This table holds 11 point defects in crystals that contain tellurium. Each row gives the change in volume per atom and maximum gap near the Fermi level, calculated with r2SCAN in the unnamed code.

| crystal | crystal structure | defect | change in volume (%) | max. gap near the Fermi level (eV) |
|---|---|---|---|---|
| Mg2ZnCd2HgTe6 | C2 | 25% In | 1.493 | 1.1 |
| MgZn2Te3 | Cm | 16.7% Al | 0.016 | 1.8 |
| Cs2TeCl6 | Fm-3m | In-doped, cell of 36 atoms | -1.374 | 2.9 |
| Pb6Te2Se3S | C2/m | 16.7% Cl | 0.481 | 0.7 |
| Bi2TeO2 | I4/mmm | 5.56% Sb | 0.863 | 0.4 |
| Cu2HgSiTe4 | I-42m | Ag-doped, cell of 40 atoms | -0.686 | 0.4 |
| Sc2GeTe2Se2 | Imm2 | 25% As | 0.409 | 0.3 |
| ZnCdTe2 | P3m1 | Ga-doped, cell of 36 atoms | 1.096 | 0.7 |
| MgHgTe2 | I-42d | 10% Ag | -0.347 | 1.1 |
| ZnTe | zinc blende | 3.7% Cd | 0.874 | 1.7 |
| SnPb2TeSe2 | Immm | Na-doped, cell of 30 atoms | -0.794 | 0.3 |

The 3 crystals that contain selenium have a mean maximum gap near the Fermi level of 0.4 eV. The others have a mean of 1.3 eV. Compare the maximum gap near the Fermi level with the change in volume per atom. No clear trend links them in this set.